Listed are 11 films that contain oxygen with their band gap, electron affinity and ionisation energy, as calculated with MS2 in VASP. The crystal structures were relaxed beforehand with r2SCAN.

| crystal | crystal structure | film | band gap (eV) | electron affinity (eV) | ionisation energy (eV) |
|---|---|---|---|---|---|
| SiO2(100) | P4_12_12 | 7.6 Å | 6.13 | 1.96 | 8.09 |
| Al2O3(100) | C2/m | 11.6 Å | 4.87 | 2.17 | 7.04 |
| YAsO4(110) | I4_1/amd | 5.0 Å | 4.03 | 3.71 | 7.74 |
| NbBiO4(110) | Cmc2_1 | 3.8 Å | 3.22 | 3.85 | 7.08 |
| MgO(110) | zinc blende | 16.3 Å | 3.20 | 2.39 | 5.59 |
| Ta2O5(001) | C2/c | 8.0 Å | 3.19 | 5.28 | 8.48 |
| MgSb2O6(100) | P4_2/mnm | 7.1 Å | 2.20 | 6.18 | 8.39 |
| SnO2(0001) | P3_221 | 8.3 Å | 2.11 | 5.48 | 7.58 |
| Ca2PbO4(010) | Pbam | 9.7 Å | 1.85 | 3.28 | 5.13 |
| HfSnO4(100) | Cmmm | 10.2 Å | 1.41 | 5.96 | 7.37 |
| PbO2(100) | rutile | 12.5 Å | 0.29 | 7.42 | 7.71 |

PbO2(100) has the largest electron affinity in the table, 7.42 eV. The smallest electron affinity, 1.96 eV, belongs to SiO2(100). The band gap and the electron affinity largely run against each other: a larger band gap usually comes with a smaller electron affinity.

The trend does not hold for Ta2O5(001) and Ca2PbO4(010). With 3.19 eV against 1.85 eV, the band gap of Ta2O5(001) is larger, while its electron affinity, 5.28 eV against 3.28 eV, is larger. The band gap is larger for YAsO4(110) (4.03 eV) than for MgO(110) (3.20 eV), but the electron affinity is larger for YAsO4(110) (3.71 eV) than for MgO(110) (2.39 eV), so this pair is another exception.